# Table of mean nearest-neighbour distance and Young's modulus for crystals that contain titanium

Listed below are 9 crystals that contain titanium with their mean nearest-neighbour distance and Young's modulus. These are calculated values, obtained with PET-OMAD-S in UPET.

```
crystal	structure	mean nearest-neighbour distance (Å)	Young's modulus (GPa)
LuTiRu2	Heusler	2.739	161.6
Mg2TiGeSe6	R3	2.555	56.8
Ti3NbSi4	Pm	2.475	246.3
TiNiSi	Pnma	2.377	260.0
TiAlWC	P-6m2	2.269	272.7
TiTaC	Imma	2.120	150.9
TiTaN2	P-6	2.030	383.1
Hf2TiB6	R-3m	1.994	497.1
HfTiB4	Immm	1.992	510.5
```

- The mean nearest-neighbour distance and the Young's modulus tend to move in opposite directions: crystals with a larger mean nearest-neighbour distance mostly show a lower Young's modulus.
- This does not hold for Ti3NbSi4 and TiTaC. The mean nearest-neighbour distance of Ti3NbSi4 is larger, at 2.475 Å against 2.120 Å, but its Young's modulus is higher, at 246.3 GPa against 150.9 GPa.
- At 2.739 Å, the mean nearest-neighbour distance of LuTiRu2 is the largest in the table. That of HfTiB4, at 1.992 Å, is the smallest.